# The entropy at 298 K, isotopically pure lattice thermal conductivity at 300 K, Debye temperature and lattice parameter a of crystals with the zinc-blende structure

Below are the entropy at 298 K, isotopically pure lattice thermal conductivity at 300 K, Debye temperature and lattice parameter a of 9 crystals with the zinc-blende structure. All values come from calculations with PET-OMAD-S in UPET.

| crystal | entropy at 298 K (J/(K·mol of atoms)) | lattice thermal conductivity at 300 K, single isotopes (W/(m K)) | elastic Debye temperature (K) | a (Å) |
|---|---|---|---|---|
| InSb | 43.9 | 13.95 | 207 | 6.5170 |
| CdSe | 43.3 | 9.42 | 178 | 6.0838 |
| InAs | 39.2 | 21.46 | 237 | 6.0925 |
| AlAs | 28.1 | 63.84 | 367 | 5.6795 |
| SiGe | 26.0 | 154.96 | 409 | 5.5357 |
| SnC | 20.6 | 240.80 | 450 | 5.0333 |
| BeS | 15.4 | 226.11 | 694 | 4.8397 |
| BP | 10.8 | 497.16 | 968 | 4.5189 |
| BN | 3.6 | 1590.28 | 1775 | 3.6046 |

Crystals with a higher Debye temperature tend to have a higher isotopically pure lattice thermal conductivity at 300 K as well, though not without exception. An exception can be seen in BeS and SnC. With a Debye temperature of 694 K against 450 K, BeS has the higher Debye temperature, and still its isotopically pure lattice thermal conductivity at 300 K is lower: 226.11 W/(m K) against 240.80 W/(m K) for SnC.